**Crystals of space group Pmmm that contain platinum and their calculated net spin moment per atom, degree of spin polarisation near the Fermi level and density of states near the Fermi level**

The table summarizes the net spin moment per atom, degree of spin polarisation near the Fermi level and density of states near the Fermi level computed for 6 crystals of space group Pmmm that contain platinum, using the r2SCAN method as implemented in Quantum ESPRESSO. The geometries used here were obtained from an earlier relaxation with PBEsol. The mean atomic mass column is determined by the formula of each crystal, not by the calculations.

| crystal | net moment per atom (μB) | degree of spin polarisation (%) | mean atomic mass (u) | DOS within 0.2 eV of the Fermi level (states/eV per atom) |
|---|---|---|---|---|
| FePdPt2 | 1.1 | 32.22 | 138 | 0.6 |
| FeNiPt2 | 1.2 | 63.15 | 126 | 0.8 |
| FeCoNiPt | 1.5 | 48.40 | 92 | 0.6 |
| MnCoPdPt | 1.6 | 50.33 | 104 | 0.6 |
| MnCoNiPt | 1.7 | 34.69 | 92 | 0.5 |
| Fe2NiPt | 1.8 | 56.60 | 91 | 0.6 |

A broad inverse correlation between mean atomic mass and net spin moment per atom is observed, with a higher mean atomic mass mostly going together with a smaller net spin moment per atom. This tendency is not followed by MnCoPdPt and FeCoNiPt. Although the mean atomic mass of MnCoPdPt is higher (104 u against 92 u), its net spin moment per atom of 1.6 μB is larger than the 1.5 μB of FeCoNiPt. Averaged over the 3 crystals that contain cobalt, the net spin moment per atom amounts to 1.6 μB. The average over the rest of the table is 1.4 μB.